The maximum atomic spin moment and density of 9 crystals that contain barium were calculated with PBEsol, using GPAW 26.7.0, and are collected in the table.

| crystal | structure | max. spin moment of an atom (μB) | density (g/cm³) |
|---|---|---|---|
| BaNaVF6 | P312 | 1.80 | 3.7 |
| BaFe2P2Br2 | C2/m | 1.34 | 5.1 |
| Ba2CuMoSe6 | I4/m | 1.03 | 5.9 |
| BaCoO2 | P3_121 | 2.34 | 5.9 |
| BaFe2Se4 | I4/m | 0.61 | 6.0 |
| BaY2FeO5 | Immm | 2.77 | 6.2 |
| Ba2TiMnO6 | Fm-3m | 2.58 | 6.5 |
| BaNbMnSb2 | I-4m2 | 3.01 | 6.9 |
| Ba2MnWO6 | Fm-3m | 4.24 | 7.4 |

On the whole, the maximum atomic spin moment is larger where the density is higher. BaFe2Se4 and BaNaVF6 go against this: BaFe2Se4 has the higher density (6.0 g/cm³ against 3.7 g/cm³), yet its maximum atomic spin moment is smaller (0.61 μB against 1.80 μB).